This table holds calculated band gaps for 18 crystals that contain silicon. The method was PBE0@PBE, run in GPAW. The geometries were not relaxed in these runs. They had been relaxed with PBE before. The mean atomic mass comes from the formula alone. No calculation is needed for it.

```
crystal,structure,mean atomic mass (u),band gap (eV)
SiO2,I-42d,20,8.3
SiO2,P2_13,20,8.2
SiO2,fluorite,20,4.0
MgSiO3,R-3,20,8.3
Mg2SiGeN4,Pc,26,5.3
Si2P2O,Cmc2_1,27,2.9
ZrSi2N4,P2_1/m,29,4.0
ZrSiO4,R-3m,31,6.3
ZrSiO4,F-43m,31,7.2
ZrSiO4,I4_1/a,31,7.1
Zr3Si3N8,R3,34,4.5
ZrSiSnO6,P2,37,6.0
HfSi2SnO8,I-4m2,40,5.1
K4Si7Sn5P12,Pm,47,2.5
SiGe,C2/c,50,1.7
SiSe2,I-42d,62,4.1
HfSi5Ge6,Cm,63,1.3
SiGe5,Imm2,65,1.3
```

Where the band gap is larger, the mean atomic mass is mostly lower. ZrSiO4 (R-3m) and SiO2 (fluorite) break the tendency. With 6.3 eV, the band gap of ZrSiO4 (R-3m) is larger than the 4.0 eV of SiO2 (fluorite). Its mean atomic mass, 31 u, is higher than the 20 u of SiO2 (fluorite). ZrSiSnO6 and Si2P2O form another exception. ZrSiSnO6 has the larger band gap, 6.0 eV against 2.9 eV. Its mean atomic mass is nonetheless higher, 37 u against 27 u. The crystals that contain oxygen number 10. They have a mean band gap of 6.3 eV. For the rest it is 3.1 eV.